Calculated mean nearest-neighbour distance and density of crystals that contain sulfur

Calculations with LDA, carried out in SIESTA 5.4.2, provide the mean nearest-neighbour distance and density of the 12 crystals that contain sulfur listed below. The mean atomic mass is included for reference. It is determined by the formula, not by the calculations.

| crystal | structure | mean atomic mass (u) | mean nearest-neighbour distance (Å) | density (g/cm³) |
|---|---|---|---|---|
| Pb2SeS | Pmn2_1 | 131.36 | 2.939 | 8.2 |
| SnPb4Se3S2 | R-3m | 124.85 | 2.964 | 7.8 |
| TaSeS | P3m1 | 97.33 | 2.488 | 8.5 |
| TaPtS4 | P2/m | 84.05 | 2.412 | 7.6 |
| InS | rock salt | 73.44 | 2.775 | 5.7 |
| ZrHf2S6 | R-3 | 71.17 | 2.513 | 5.7 |
| NbW2MoS8 | P-6m2 | 67.75 | 2.407 | 6.5 |
| Ca4As2S | P3m1 | 48.89 | 2.695 | 2.4 |
| Al2CuSnS5 | P3m1 | 44.06 | 2.425 | 4.1 |
| TiS | WC type | 39.96 | 2.437 | 4.7 |
| Li2SeS | P6_3mc | 31.23 | 2.464 | 3.1 |
| NaHS | Pbcm | 18.69 | 1.842 | 2.0 |

At 8.5 g/cm³, the density of TaSeS is the highest in this set. That of NaHS, at 2.0 g/cm³, is the lowest. In general, crystals with a higher mean atomic mass also have a higher density, although the relation is not strict.

This does not hold for Ca4As2S and TiS. The mean atomic mass is 48.89 u for Ca4As2S and 39.96 u for TiS, whereas the density is 2.4 g/cm³ for Ca4As2S and 4.7 g/cm³ for TiS, so that the density of Ca4As2S is lower. The lower density of Ca4As2S relative to TiS, despite its heavier atoms, is explained by volume. Each atom of Ca4As2S occupies 33.845 Å³, compared with 14.098 Å³ in TiS. A mean density of 6.9 g/cm³ is obtained for the 4 crystals that contain selenium, against 4.8 g/cm³ for all others.